The lattice parameter a, minimum direct gap and density in the following table were computed in VASP with MS-B86bl, for 6 crystals of space group I-42d.

| crystal | a (Å) | minimum direct gap (eV) | density (g/cm³) |
|---|---|---|---|
| LiAlO2 | 4.457 | 5.7 | 2.635 |
| LiAlS2 | 5.636 | 4.1 | 1.999 |
| LiAlSe2 | 5.946 | 3.6 | 3.325 |
| LiAlTe2 | 6.462 | 2.8 | 3.860 |
| MgGeP2 | 5.786 | 1.8 | 2.945 |
| MgSiAs2 | 5.961 | 1.5 | 3.509 |

As a rule, a larger minimum direct gap goes with a smaller lattice parameter a in this table, with some exceptions. Compare LiAlSe2 and MgGeP2: the minimum direct gap is larger for LiAlSe2 (3.6 eV, against 1.8 eV), but the lattice parameter a is larger (5.946 Å, against 5.786 Å). The minimum direct gap ranges from 1.5 eV for MgSiAs2 to 5.7 eV for LiAlO2.